Here we collect the maximum gap near the Fermi level and change in volume per atom of 13 point defects in crystals that contain tin. The values come from calculations with PBE, run in the unnamed code.

| crystal | crystal structure | defect | max. gap near the Fermi level (eV) | change in volume (%) |
|---|---|---|---|---|
| SnSiO4 | Cmmm | Ga-doped, cell of 24 atoms | 2.23 | -1.970 |
| ZrPdSn | half-Heusler | Al-doped, cell of 24 atoms | 0.51 | -0.739 |
| ZrSn3S8 | R-3m | I-doped, cell of 48 atoms | 0.60 | 1.937 |
| Mg2SiSnO6 | R3 | Sb-doped, cell of 40 atoms | 2.36 | 4.972 |
| Ca2SnO4 | Pbam | Sb-doped, cell of 28 atoms | 2.16 | 1.095 |
| SnC | P6_3mc | 16.7% Ga | 0.51 | -3.270 |
| SnPbSeS | R3m | 14.3% N | 0.27 | -1.560 |
| SnS2 | Fd-3m | Al-doped, cell of 24 atoms | 1.01 | -2.494 |
| Zn2GeSnN4 | Pc | Sb-doped, cell of 32 atoms | 0.48 | 2.925 |
| Si4SnC5 | R3m | Ge-doped, cell of 70 atoms | 1.08 | 0.417 |
| MgZnSn4O10 | Amm2 | Sb-doped, cell of 48 atoms | 1.07 | 0.845 |
| SiGeSn2O8 | Cmm2 | Ga-doped, cell of 48 atoms | 1.38 | -1.024 |
| Ba2TiSnO6 | Pmm2 | V-doped, cell of 40 atoms | 1.62 | -0.131 |

The change in volume per atom is largest for Sb-doped Mg2SiSnO6, at 4.972 %. It is smallest for SnC with 16.7% Ga, at -3.270 %. There is no clear trend between the change in volume per atom and the maximum gap near the Fermi level among these crystals.